## Crystals that contain zinc compared by longitudinal speed of sound, shear modulus and maximum zone-centre phonon frequency without LO shift

The following table gives calculated longitudinal speed of sound, shear modulus and maximum zone-centre phonon frequency without LO shift for 12 crystals that contain zinc. The calculations used Stillinger-Weber and were carried out in LAMMPS.

| crystal | longitudinal speed of sound (km/s) | shear modulus (GPa) | max. phonon at Γ, no LO shift (cm⁻¹) |
|---|---|---|---|
| Zn3Hg3TeS5 (P3m1) | 4.5 | 29 | 441.54 |
| Zn2HgTe3 (I-4m2) | 3.3 | 18 | 269.59 |
| Zn3Cd3Se2S4 (P3m1) | 4.9 | 37 | 442.87 |
| ZnHg4S5 (R3m) | 4.0 | 26 | 441.89 |
| Zn2HgTe2Se (I-4m2) | 3.6 | 21 | 303.51 |
| Zn3Hg3Se2S4 (P3m1) | 4.2 | 28 | 445.57 |
| ZnHg3SeS3 (Pm) | 3.8 | 25 | 414.24 |
| ZnCdSe2 (P3m1) | 4.2 | 30 | 317.88 |
| Zn2CdHg2S5 (Imm2) | 4.3 | 28 | 448.31 |
| ZnHgSe2 (Pna2_1) | 3.6 | 23 | 316.23 |
| Zn10TeSe8S (Cm) | 4.6 | 30 | 425.82 |
| ZnHg4Te5 (Imm2) | 2.9 | 15 | 256.60 |

The highest longitudinal speed of sound in the table belongs to Zn3Cd3Se2S4, and the lowest longitudinal speed of sound belongs to ZnHg4Te5. The table shows a positive tendency between longitudinal speed of sound and shear modulus. A higher longitudinal speed of sound mostly comes with a higher shear modulus. When Zn3Hg3TeS5 and ZnCdSe2 are compared, the tendency is reversed: Zn3Hg3TeS5 has the higher longitudinal speed of sound, 4.5 km/s against 4.2 km/s, yet its shear modulus is lower, 29 GPa against 30 GPa. For the 7 crystals that contain sulfur, the mean longitudinal speed of sound comes to 4.3 km/s. For all others it comes to 3.5 km/s.